# Maximum instantaneous d-shell moment and Sommerfeld coefficient of crystals of space group R3m

Calculations with PBEsol+DMFT in w2dynamics give the maximum instantaneous d-shell moment and Sommerfeld coefficient of the 15 crystals of space group R3m shown in the table. The crystal structures were relaxed beforehand with r2SCAN. The DMFT results are for the paramagnetic state at 600 K.

| crystal | max. instantaneous moment of a d shell (μB) | Sommerfeld coefficient γ (mJ/(K²·mol of atoms)) |
|---|---|---|
| BaNiIr2 | 1.03 | 0.49 |
| Zr2Ti2CN3 | 1.44 | 0.91 |
| ZrTiCN | 1.47 | 0.79 |
| HfTiCN | 1.48 | 0.79 |
| TiTaCN | 1.50 | 0.87 |
| NbSiC2 | 1.63 | 1.18 |
| TaNbCN | 1.64 | 0.69 |
| ZrNbCN | 1.64 | 0.87 |
| CoNi3Cu4 | 1.65 | 8.89 |
| Co3Ni3Ir | 1.69 | 12.82 |
| Nb2GaC | 1.69 | 1.11 |
| TaMoCN | 1.73 | 0.93 |
| MoSiC2 | 1.75 | 0.96 |
| Co3Ni3Pd | 1.79 | 19.04 |
| Ti2FeCoSb2 | 1.86 | 6.85 |

At one end of the maximum instantaneous d-shell moment range stands Ti2FeCoSb2 with 1.86 μB. At the other end stands BaNiIr2 with 1.03 μB. A larger maximum instantaneous d-shell moment mostly goes with a larger Sommerfeld coefficient in this table. Compare TaNbCN and Zr2Ti2CN3: the maximum instantaneous d-shell moment is 1.64 μB for TaNbCN and 1.44 μB for Zr2Ti2CN3, so TaNbCN has the larger maximum instantaneous d-shell moment. Its Sommerfeld coefficient, however, is smaller: 0.69 mJ/(K²·mol of atoms) against 0.91 mJ/(K²·mol of atoms). With maximum instantaneous d-shell moment values of 1.64 μB and 1.65 μB, ZrNbCN and CoNi3Cu4 are almost equal in this respect. Their Sommerfeld coefficients, 0.87 mJ/(K²·mol of atoms) and 8.89 mJ/(K²·mol of atoms), differ clearly.